This table collects 9 sheets that contain bismuth. Their minimum direct gap and ionisation energy were calculated with GPAW 26.7.0 with local orbitals at the PBE+D3(BJ) level.

```
crystal                                  form  minimum direct gap (eV)  ionisation energy (eV)
Bi2TeSe2                         single layer                    1.381                   5.675
Bi4TeSe5                         single layer                    1.372                   5.679
BiSb3Te2Se4                      single layer                    1.172                   5.329
Bi4Sb2Te9                        single layer                    1.150                   4.946
BiSb3Te4Se2                      single layer                    1.056                   4.838
BiSbTe3      turned 180°, Te over a deeper Te                    0.617                   4.602
BiSbTe2Se                            2 layers                    0.555                   4.718
BiSb3Te6                             2 layers                    0.496                   4.532
BiSbTeSe2                            3 layers                    0.460                   4.992
```

The minimum direct gap spans from 0.460 eV for BiSbTeSe2 up to 1.381 eV for Bi2TeSe2. Crystals with a higher ionisation energy tend to have a larger minimum direct gap as well, though not in every case. The trend does not hold for BiSbTeSe2 and BiSbTe3. BiSbTeSe2 has a higher ionisation energy than BiSbTe3 (4.992 eV and 4.602 eV). Its minimum direct gap of 0.460 eV is still smaller than the 0.617 eV of BiSbTe3.